# Shear modulus, Poisson's ratio and volume per atom calculated for crystals that contain selenium

The following table contains calculated values of shear modulus, Poisson's ratio and volume per atom for 8 crystals that contain selenium. The calculations were carried out in UPET with PET-OMat-S+D3(BJ).

```
crystal,shear modulus (GPa),Poisson's ratio,volume per atom (Å³)
W5Se4S6 (Cm),38,0.23,18.6
WMoSe3S (Cm),36,0.24,19.3
BaSe3 (C2/m),21,0.28,28.8
MnBi2Te2Se2 (R-3m),18,0.28,28.4
SnSe2 (CdI2 type),17,0.29,25.7
In8TeSe6S (R3m),15,0.27,29.7
Cd8Te7Se (Pmm2),12,0.37,33.9
HgSe (Pnma),11,0.29,26.4
```

- It can be seen that Poisson's ratio and shear modulus mostly run in opposite directions: the crystals with a higher Poisson's ratio usually have a lower shear modulus.
- The trend does not hold everywhere. Compared with In8TeSe6S, BaSe3 has a higher Poisson's ratio (0.28 against 0.27), but its shear modulus is higher (21 GPa against 15 GPa).
- For W5Se4S6, the shear modulus is highest in the table, at 38 GPa. For HgSe, it is lowest, at 11 GPa.
- The table can be split into the 3 crystals that contain sulfur and the rest. The mean shear modulus is 30 GPa for the first group and 16 GPa for the second.